### Results for crystals that contain molybdenum: mean nearest-neighbour distance, density and formation energy

I computed the mean nearest-neighbour distance, density and formation energy for 10 crystals that contain molybdenum with PBEsol, using VASP, and collect the results in the following table. The column of mean atomic mass needs no calculation, since the formula determines it.

\begin{tabular}{lrrrr}
\hline
crystal & mean nearest-neighbour distance (Å) & density (g/cm³) & mean atomic mass (u) & formation energy (eV/atom) \\
\hline
WMoO4 (Pnc2) & 1.9912 & 8.8 & 57 & -2.024 \\
MoSn3O8 (Immm) & 2.0188 & 6.6 & 48 & -1.762 \\
VMo7N8 (P3m1) & 2.1176 & 9.0 & 52 & -0.717 \\
Ta2NbWMo2C3N3 (Cm) & 2.1603 & 12.2 & 76 & -0.639 \\
Zr2TiMo2N5 (R-3m) & 2.1720 & 7.8 & 49 & -1.282 \\
MoSnS4 (Imma) & 2.4267 & 4.3 & 57 & -0.474 \\
AlPtMo6 (P-4m2) & 2.5274 & 11.0 & 100 & -0.178 \\
CrMo2 (P-3m1) & 2.5286 & 9.4 & 81 & 0.428 \\
CoNiMo2 (Pmmm) & 2.5869 & 10.2 & 77 & -0.014 \\
Zr3Ta3Mo2Si4 (Amm2) & 2.6123 & 9.5 & 93 & -0.580 \\
\hline
\end{tabular}

I find the highest density for Ta2NbWMo2C3N3 (12.2 g/cm³) and the lowest for MoSnS4 (4.3 g/cm³). Crystals with a higher mean atomic mass mostly have a higher density as well.

One counterexample is Zr3Ta3Mo2Si4 compared with Ta2NbWMo2C3N3. Its mean atomic mass is higher (93 u versus 76 u), while its density is lower (9.5 g/cm³ versus 12.2 g/cm³). Zr3Ta3Mo2Si4 is less dense than Ta2NbWMo2C3N3 although its atoms are heavier, because they take up more room: 16.386 Å³ per atom against 10.281 Å³. A further exception is MoSnS4 against Zr2TiMo2N5: MoSnS4 has the higher mean atomic mass (57 u versus 49 u), but its density is lower, at 4.3 g/cm³ compared with 7.8 g/cm³. I find MoSnS4 less dense than Zr2TiMo2N5 despite its heavier atoms. This follows from the room each atom occupies, 21.830 Å³ in MoSnS4 against 10.481 Å³ in Zr2TiMo2N5.